For 7 crystals that contain zirconium, the table shows densities of states near the Fermi level. These are results of PW91 calculations run in Quantum ESPRESSO. Before these calculations, each structure was relaxed using PBE. Mean atomic mass is not a calculated result. It follows from the formula.

```
crystal	structure	DOS within 0.2 eV of the Fermi level (states/eV per atom)	mean atomic mass (u)
ZrPd5	F-43m	0.73	104
ZrIr3	Cu3Au type	0.72	167
ZrHfTaNb2N5	Imm2	0.39	71
ZrHfNb2WN5	Imm2	0.35	71
Zr2HfN3	I4/mmm	0.32	67
Zr3NbC4	R-3m	0.27	52
Zr2CN	R-3m	0.26	52
```

Crystals with a higher density of states near the Fermi level mostly have a higher mean atomic mass as well. One exception: ZrPd5 has a higher density of states near the Fermi level than ZrIr3, 0.73 states/eV per atom against 0.72 states/eV per atom, but a lower mean atomic mass, 104 u against 167 u.